This data set contains 11 films that contain nickel. For each, SIESTA with WC provides the calculated work function and density of states near the Fermi level. Before these calculations, we relax all crystal structures with PBEsol.

| crystal | crystal structure | film | work function (eV) | DOS within 0.2 eV of the Fermi level (states/eV per atom) |
|---|---|---|---|---|
| Fe2CoNi(110) | P4/mmm | 8.1 Å | 4.675 | 0.75 |
| NiGe(100) | Pnma | 10.6 Å | 4.568 | 0.44 |
| Y3Ga3Ni2Pt4(10-10) | – | 11 Å, Ni at the surface | 2.994 | 0.58 |
| CoNiPd2(110) | Pmm2 | 8.5 Å | 4.996 | 1.19 |
| CoNi4(001) | C2/m | 5.2 Å | 4.420 | 1.53 |
| FeCoNi(100) | I4mm | 3.7 Å | 3.937 | 1.17 |
| Al3NiPt2(311) | – | 7 Å, Ni at the surface | 4.032 | 0.43 |
| NiSi(001) | P2_13 | 6.7 Å | 4.558 | 0.38 |
| CaCoNiAs2(100) | I-4m2 | 6.0 Å | 3.698 | 0.68 |
| Co2NiSi6(100) | Immm | 3.8 Å | 4.646 | 0.53 |
| MnGaNi2(100) | I4/mmm | 3.7 Å | 4.195 | 0.59 |

Knowing the work function of a crystal here tells little about its density of states near the Fermi level. The 6 crystals that contain cobalt have a mean density of states near the Fermi level of 0.97 states/eV per atom. The others average 0.48 states/eV per atom.